## Table of formation energy and density: crystals that contain nitrogen

For 18 crystals that contain nitrogen we calculated the formation energy and density with TPSS in VASP. The values are set out in the following table.

```
crystal,formation energy (eV/atom),density (g/cm³)
InN (zinc blende),0.1047,6.68
InAlN2 (R3m),-0.5647,5.37
YSc2InN4 (R-3m),-1.3705,5.75
TiMoN2 (P-3m1),-1.0465,7.22
Si3N4 (I-43d),-1.0839,3.45
ZrMoN2 (P-6),-1.0578,7.56
TaNbN (P4/nmm),-0.7259,12.03
AlIn5N6 (R3),-0.1429,6.36
Hf2GeN4 (P-3m1),-0.7501,8.37
InAlN2 (Pmc2_1),-0.6623,5.43
GaIn7N8 (Pmm2),0.0518,6.63
TiN (zinc blende),-1.4398,4.23
Ga3As2N5 (I-4m2),0.2729,5.39
TaMoN (P4/nmm),-0.8051,12.95
AlGa5N6 (R3),-0.6772,5.57
Ge3N4 (I-43d),0.0610,5.53
MoN (rock salt),-0.0497,8.94
Al2PN (R3m),-0.7083,2.71
```

Comparing density with formation energy across the table shows no obvious pattern. Although the density of AlGa5N6 (5.57 g/cm³) is close to that of Ge3N4 (5.53 g/cm³), their formation energies differ markedly: -0.6772 eV/atom against 0.0610 eV/atom.